For 16 point defects in crystals that contain germanium, the defect formation energy, maximum shift of a host atom and outward shift of the neighbours were calculated with MACE-MPA-0+D3(BJ) in MACE. The results are listed in the table below.

```
crystal,crystal structure,defect,defect formation energy (eV),max. shift of a host atom (Å),mean outward shift of neighbours (Å)
Sr4CdHgGe2,R-3m,"Sr vacancy (next to 3 Cd, 4 Ge and 1 Hg), cell of 31 atoms",1.68,1.4,-0.648
Ge2SnO6,C2,"O vacancy (site 3 of 3), cell of 35 atoms",3.68,0.3,-0.233
SiGeO4,P-42_1m,"O vacancy (next to 2 Ge and 1 Si), cell of 23 atoms",5.16,0.7,-0.185
SiGe5N8,I-4,"N vacancy (next to 3 Ge), cell of 27 atoms",1.96,0.1,-0.101
SiGeSn2O8,Cmmm,"O vacancy (next to 1 Si and 2 Sn), cell of 23 atoms",4.18,0.2,-0.070
GeSnO4,Pmn2_1,"O vacancy (next to 3 Sn), cell of 23 atoms",4.37,0.2,-0.002
LiNbGeO5,Pnma,"Li-on-Nb antisite, cell of 32 atoms",10.93,0.2,0.023
Si2GeSnO8,Cmmm,"Ge-on-Si antisite, cell of 24 atoms",2.82,0.1,0.078
Ge3Sn3N8,R-3m,"Sn vacancy, cell of 27 atoms",5.96,0.3,0.080
CdGeH2O4,Pm,"H vacancy (site 2 of 2), cell of 31 atoms",2.03,0.2,0.096
GeSn3O8,P2/m,"Sn-on-Ge antisite, cell of 48 atoms",-0.44,0.1,0.120
CdAg2GeTe4,I-4,"Cd-on-Ge antisite, cell of 32 atoms",0.25,0.2,0.138
PbGeO3,cubic perovskite,"Pb-on-Ge antisite, cell of 40 atoms",2.90,0.3,0.149
Zr3GeO8,I-42m,"Zr vacancy (8-fold site), cell of 23 atoms",16.25,0.3,0.151
GeS,–,"S-on-Ge antisite, sheet, cell of 32 atoms",1.92,0.5,0.163
GeSeS,–,"Se vacancy, sheet, cell of 35 atoms",0.35,0.3,0.289
```

Of the crystals listed, the Zr vacancy in Zr3GeO8 has the highest defect formation energy, 16.25 eV, and the Sn-on-Ge antisite in GeSn3O8 has the lowest, -0.44 eV. Sorted by defect formation energy, the crystals show no systematic order in outward shift of the neighbours.